Crystals that contain magnesium and their calculated minimum optical phonon frequency, mean nearest-neighbour distance, minimum direct gap and maximum zone-centre phonon frequency without LO shift

Calculations with PBEsol in the unnamed code yielded the minimum optical phonon frequency, mean nearest-neighbour distance, minimum direct gap and maximum zone-centre phonon frequency without LO shift of 13 crystals that contain magnesium, which are listed below.

```
crystal      structure  min. optical phonon at Γ (cm⁻¹)  mean nearest-neighbour distance (Å)  minimum direct gap (eV)  max. phonon at Γ, no LO shift (cm⁻¹)
MgTe          wurtzite                             36.5                                2.787                      2.4                                 260.4
MgZn2Te3            Cm                             36.7                                2.652                      1.3                                 285.5
Mg3Te2Se         I-4m2                             45.7                                2.690                      2.1                                 293.5
Mg2SeS          Pmn2_1                             60.2                                2.477                      2.7                                 339.3
Mg2AsI            P3m1                             41.5                                2.609                      0.8                                 342.4
Mg2BrCl3         P-6m2                             45.1                                2.443                      2.9                                 343.9
MgCu2SnS4        I-42m                             70.9                                2.322                      0.3                                 363.9
MgF2          fluorite                            251.9                                2.138                      6.9                                 391.5
MgAu2SiSe3S         Cm                            -39.4                                2.318                      0.4                                 428.4
MgZn2O3         Cmc2_1                             77.8                                1.968                      1.3                                 586.3
MgO               R-3m                             58.1                                2.107                      4.0                                 684.2
Mg2SiO4          P-3m1                            145.3                                1.774                      4.7                                 956.6
MgZnH3F           Amm2                             45.5                                1.830                      2.0                                1499.1
```

Among the crystals considered, MgTe has the largest mean nearest-neighbour distance (2.787 Å) and Mg2SiO4 the smallest (1.774 Å). The maximum zone-centre phonon frequency without LO shift tends to be lower where the mean nearest-neighbour distance is larger, although the trend is not strict. An exception is Mg3Te2Se: its mean nearest-neighbour distance (2.690 Å) is larger than that of MgZn2Te3 (2.652 Å), yet its maximum zone-centre phonon frequency without LO shift (293.5 cm⁻¹) is higher than that of MgZn2Te3 (285.5 cm⁻¹). Imaginary phonon frequencies appear in the table with a negative sign. A structure with at least one such frequency is not stable in the form considered. These results do not imply that all of the crystals can be prepared. Calculations of this kind are silent on that question, and some of the structures are hypothetical.